# Computed shear modulus, Debye temperature and formation energy for a set of crystals that contain oxygen

The table below collects the calculated shear modulus, Debye temperature and formation energy of 10 crystals that contain oxygen, obtained with SevenNet-0 in SevenNet 0.13.0. The mean atomic mass in the table is not a result of the calculations but follows from the formula.

```
crystal	structure	shear modulus (GPa)	elastic Debye temperature (K)	formation energy (eV/atom)	mean atomic mass (u)
Bi4IBr3O4	Pm	8.8	127	-1.081	105.54
Ba4ZrSn3O12	Im-3m	83.6	477	-2.506	59.43
Si2N2O	Cmc2_1	89.4	820	-1.688	20.04
Ba3Ti2TaO9	P-3m1	79.2	474	-3.100	55.51
Sr4TaNbAl2O12	I4/mmm	100.1	592	-2.997	43.51
BaSrHfSnO6	P2/m	84.9	469	-2.834	61.81
Sr4GeSnO8	C2/m	54.8	430	-2.434	47.84
KHf2BiO6	P4/mmm	78.2	423	-2.667	70.11
MgSiO3	Ibam	32.8	519	-2.813	20.08
ZrNbO4	Pmmm	58.4	473	-2.857	41.35
```

Where the Debye temperature is higher, the mean atomic mass is usually lower. An exception appears with Ba4ZrSn3O12 and Sr4GeSnO8. Although Ba4ZrSn3O12 has the higher Debye temperature (477 K against 430 K), its mean atomic mass of 59.43 u is higher than the 47.84 u of Sr4GeSnO8. Across the table, the Debye temperature is highest for Si2N2O (820 K) and lowest for Bi4IBr3O4 (127 K).